Listed here are mean nearest-neighbour distance and density for 8 crystals that contain erbium. They were obtained from calculations with UPET at the PET-OMat-S level. The mean atomic mass is not a calculated quantity. It follows directly from the chemical formula.

```
crystal	structure	mean nearest-neighbour distance (Å)	density (g/cm³)	mean atomic mass (u)
ErVO4	I-4m2	1.936	5.8	47.0
ErTaO4	I-4m2	2.025	7.7	68.7
Er2H2C	I-4m2	2.187	5.5	69.7
ErCo3B2	P6/mmm	2.213	9.4	60.9
ErAl2Ge2	P-3m1	2.642	5.9	73.3
ErNiBi	half-Heusler	2.791	10.8	145.0
ErNbMo4	F-43m	2.842	9.7	107.3
LiErHg2	Heusler	3.053	10.9	143.8
```

A higher mean atomic mass mostly goes with a larger mean nearest-neighbour distance in this set. The tendency does not hold for ErTaO4 compared with ErCo3B2. With a higher mean atomic mass (68.7 u, against 60.9 u for ErCo3B2), ErTaO4 has a smaller mean nearest-neighbour distance, 2.025 Å against 2.213 Å. At the upper end of the mean nearest-neighbour distance range is LiErHg2 with 3.053 Å. At the lower end is ErVO4 with 1.936 Å.